## A table of point defects in crystals that contain tellurium and their change in volume per atom and distance to the site's neighbours

This table covers 7 point defects in crystals that contain tellurium. Its columns show the change in volume per atom and distance to the site's neighbours. Each value is the result of a calculation with AM05, done in SIESTA 5.4.2.

```
crystal   crystal structure                                              defect  change in volume (%)  mean distance to neighbours (Å)
PbTe              rock salt                          Pd-doped, cell of 32 atoms                  -2.7                             2.89
Pb3TeSe2              P-3m1  16.7% Ga, −1.5% biaxial strain in the (0001) plane                  -2.7                             2.97
AgPTeS                   Cc                                            12.5% As                  -1.9                             2.37
Pb8Te7Se               C2/m                                            6.25% Sb                  -0.5                             3.13
Rb2TeBr6              Fm-3m                           K-doped, cell of 36 atoms                  -0.4                             3.78
NbAu3Te4              P-43m                          Mg-doped, cell of 32 atoms                   1.6                             2.75
ZnCd2Te3               P3m1                          In-doped, cell of 24 atoms                   3.3                             2.96
```

Group the crystals by whether they contain lead. The 3 that do have a mean change in volume per atom of -2.0 %. The others have 0.7 %. There is no obvious pattern between the change in volume per atom and the distance to the site's neighbours in these data.